# Results for crystals of space group P4/mmm: density of states near the Fermi level, volume per atom and minimum optical phonon frequency

The table below lists the density of states near the Fermi level, volume per atom and minimum optical phonon frequency of 7 crystals of space group P4/mmm, calculated with r2SCAN+rVV10 in the unnamed plane-wave code.

\begin{tabular}{lrrr}
\hline
crystal & DOS within 0.2 eV of the Fermi level (states/eV per atom) & volume per atom (Å³) & min. optical phonon at Γ (cm⁻¹) \\
\hline
Ca2TaBiO6 & 0.1 & 14.69 & -260.28 \\
BaZn4Si3 & 0.2 & 18.70 & 56.32 \\
CaPd5Se & 0.4 & 16.84 & 86.52 \\
Be2PtRu & 0.6 & 10.85 & 116.20 \\
TaCo2Ir & 0.6 & 12.72 & 131.55 \\
TaCo2Rh & 0.6 & 12.54 & 142.09 \\
TaCo2Ru & 0.9 & 12.57 & 146.62 \\
\hline
\end{tabular}

At 146.62 cm⁻¹, the minimum optical phonon frequency of TaCo2Ru is the highest in the set. At the other end, Ca2TaBiO6 has a minimum optical phonon frequency of −260.28 cm⁻¹. There is a broad tendency for a higher minimum optical phonon frequency to go with a higher density of states near the Fermi level. The mean minimum optical phonon frequency is 140.09 cm⁻¹ among the 3 crystals that contain cobalt and −0.31 cm⁻¹ among the rest.

Phonon frequencies are tabulated with imaginary frequencies shown as negative values. A structure with at least one of these is not stable in this form.